Calculated values of lattice parameter b, density of states near the Fermi level, density and mean nearest-neighbour distance are reported here for 8 crystals of space group Immm that contain carbon. They were obtained with SIESTA at the LDA level.

```
crystal    b (Å)  DOS within 0.2 eV of the Fermi level (states/eV per atom)  density (g/cm³)  mean nearest-neighbour distance (Å)
NbMo3SiC3  4.563                                                       0.68             7.99                               2.1786
Ta3NbSiC3  4.622                                                       0.43            11.99                               2.2202
Sc3CoC4    4.274                                                       0.38             4.76                               1.8561
Sc3RuC4    4.461                                                       0.33             5.36                               1.8676
Sc3IrC4    4.402                                                       0.33             6.98                               1.8698
Ta2NbC3    4.420                                                       0.31            12.58                               2.2031
Zr3CN2     4.569                                                       0.28             7.24                               2.2812
Sc3NiC4    4.305                                                       0.27             4.73                               1.8573
```

As a rule, though not in every case, the lattice parameter b is larger for crystals whose mean nearest-neighbour distance is larger. The trend does not hold for Sc3IrC4 and Sc3RuC4. The mean nearest-neighbour distance is larger for Sc3IrC4 (1.8698 Å) than for Sc3RuC4 (1.8676 Å), but the lattice parameter b of Sc3IrC4, 4.402 Å, is smaller than the 4.461 Å of Sc3RuC4. Ta3NbSiC3 shows the largest lattice parameter b of all entries, 4.622 Å. At the other end of the range lies Sc3CoC4, with 4.274 Å. The mean lattice parameter b is 4.361 Å for the 4 crystals that contain scandium and 4.543 Å for those that do not.

With LDA, volumes typically come out slightly smaller than in experiment, and densities therefore slightly larger.